The table lists the mean nearest-neighbour distance, basal-plane phonon-limited resistivity at 300 K and minimum optical phonon frequency of 15 crystals that contain tungsten. All values were calculated with PBEsol in the unnamed code.

```
crystal          mean nearest-neighbour distance (Å)  basal-plane phonon-limited resistivity at 300 K (μΩ cm)  min. optical phonon at Γ (cm⁻¹)
ZrAlWC (P-6m2)                                2.3461                                                    55.18                             63.8
ZrHf2WN4 (P3m1)                               2.1941                                                    88.56                             66.0
Ta2W3C5 (P-6m2)                               2.1964                                                    19.66                             80.7
TaW7 (P-4m2)                                  2.5982                                                    18.50                            101.3
NbWC (P4/nmm)                                 2.0940                                                    25.89                            109.7
TaWMoAs3 (P3m1)                               2.5492                                                    27.83                            111.8
NbAl2W5 (P-4m2)                               2.5584                                                    24.09                            123.0
TiCo6W (P-6m2)                                2.4392                                                    14.61                            132.3
Al2W3Mo3 (R32)                                2.5392                                                    24.34                            133.4
TaWC (R3m)                                    2.1283                                                    17.68                            136.2
TaW2Mo (P4/mmm)                               2.7492                                                     3.93                            149.8
NbW2 (P-3m1)                                  2.7557                                                     3.59                            156.4
WMoGeC (P3m1)                                 2.2928                                                    29.82                            157.1
W2Mo (P-3m1)                                  2.7235                                                     5.37                            158.9
WSi2 (I4/mmm)                                 2.5942                                                    12.17                            262.3
```

Of all crystals here, ZrHf2WN4 has the highest basal-plane phonon-limited resistivity at 300 K, with 88.56 μΩ cm. At the other end is NbW2, with 3.59 μΩ cm. Crystals with a higher basal-plane phonon-limited resistivity at 300 K mostly have a smaller mean nearest-neighbour distance. An exception is TaWMoAs3. Its basal-plane phonon-limited resistivity at 300 K of 27.83 μΩ cm is higher than the 17.68 μΩ cm of TaWC. Its mean nearest-neighbour distance of 2.5492 Å is larger than the 2.1283 Å of TaWC. Whether every crystal here can be made is not shown by these calculations. Some have only been described on paper.